The surface energy and mean nearest-neighbour distance of 16 films that contain tungsten are listed below. They were computed with LAMMPS, using EAM.

| crystal | crystal structure | film | surface energy (J/m²) | mean nearest-neighbour distance (Å) |
|---|---|---|---|---|
| W4Mo(0001) | R-3m | 4.6 Å | 3.36 | 2.626 |
| TaW2Mo(001) | C2/c | 4.5 Å | 2.32 | 2.703 |
| WMo5(100) | C2/m | 3.8 Å | 2.59 | 2.619 |
| TiW7(010) | Cmmm | 8.9 Å | 2.40 | 2.731 |
| WMo3(0001) | R-3m | 5.4 Å | 2.91 | 2.641 |
| TiW2(100) | C2/m | 11.8 Å | 2.24 | 2.699 |
| W2Mo(010) | Fmmm | 6.8 Å | 2.43 | 2.716 |
| TaWMo(110) | Fmm2 | 3.9 Å | 2.67 | 2.629 |
| AgW4(010) | Fmmm | 6.7 Å | 2.14 | 2.731 |
| Ta2W(010) | Fmmm | 6.9 Å | 2.16 | 2.772 |
| TiW6(110) | C2/m | 8.6 Å | 2.66 | 2.694 |
| TaW(100) | Cmmm | 9.6 Å | 2.65 | 2.755 |
| WMo2(001) | Fmmm | 13.5 Å | 2.06 | 2.722 |
| WMo(100) | C2/m | 8.9 Å | 2.37 | 2.714 |
| Ta2W2Mo(110) | I4mm | 9.1 Å | 2.22 | 2.733 |
| W2Mo3(100) | C2/m | 6.4 Å | 2.54 | 2.676 |

The mean nearest-neighbour distance of Ta2W(010) is 2.772 Å, the largest in the table. The mean nearest-neighbour distance of WMo5(100) is 2.619 Å, the smallest. The surface energy and the mean nearest-neighbour distance tend to move in opposite directions. Where the surface energy is higher, the mean nearest-neighbour distance is mostly smaller. TaW(100) does not fit the pattern when set beside TiW2(100). Its surface energy is higher (2.65 J/m² against 2.24 J/m²). Its mean nearest-neighbour distance is larger (2.755 Å against 2.699 Å).